Poisson's ratio, Debye temperature and maximum zone-centre phonon frequency without LO shift in crystals that contain tungsten

The table below lists the Poisson's ratio, Debye temperature and maximum zone-centre phonon frequency without LO shift of 11 crystals that contain tungsten, all calculated with SevenNet-l3i5 in SevenNet 0.13.0.

| crystal | Poisson's ratio | elastic Debye temperature (K) | max. phonon at Γ, no LO shift (cm⁻¹) |
|---|---|---|---|
| W2SiGeO8 (Cmm2) | 0.3057 | 546.08 | 766.13 |
| Ga3WMo2O12 (C2/m) | 0.3139 | 512.17 | 844.88 |
| WMoSi2Ge2 (Cm) | 0.3183 | 413.52 | 424.03 |
| FeNiW6 (Pm-3) | 0.3311 | 308.75 | 244.71 |
| RuWO5 (Amm2) | 0.3329 | 452.02 | 838.50 |
| TaWC (P3m1) | 0.3421 | 315.20 | 520.33 |
| TaW2N3 (P-6m2) | 0.3515 | 421.34 | 632.84 |
| Re2W3 (R-3m) | 0.3788 | 287.05 | 190.17 |
| BaCaW2S6 (P4/mmm) | 0.3852 | 248.52 | 510.12 |
| Hf4W2C3N3 (Pm) | 0.3888 | 322.34 | 636.31 |
| Nb2W3 (R-3m) | 0.3935 | 259.36 | 205.26 |

The maximum zone-centre phonon frequency without LO shift ranges from 190.17 cm⁻¹ for Re2W3 up to 844.88 cm⁻¹ for Ga3WMo2O12. As a rule of thumb, the maximum zone-centre phonon frequency without LO shift follows the Debye temperature here. A crystal whose Debye temperature is higher mostly has a maximum zone-centre phonon frequency without LO shift that is higher. Compare WMoSi2Ge2 and TaWC: the Debye temperature is higher for WMoSi2Ge2 (413.52 K, against 315.20 K), while the maximum zone-centre phonon frequency without LO shift is lower (424.03 cm⁻¹, against 520.33 cm⁻¹). On average, the maximum zone-centre phonon frequency without LO shift is 816.50 cm⁻¹ for the 3 crystals that contain oxygen and 420.47 cm⁻¹ for the remaining ones.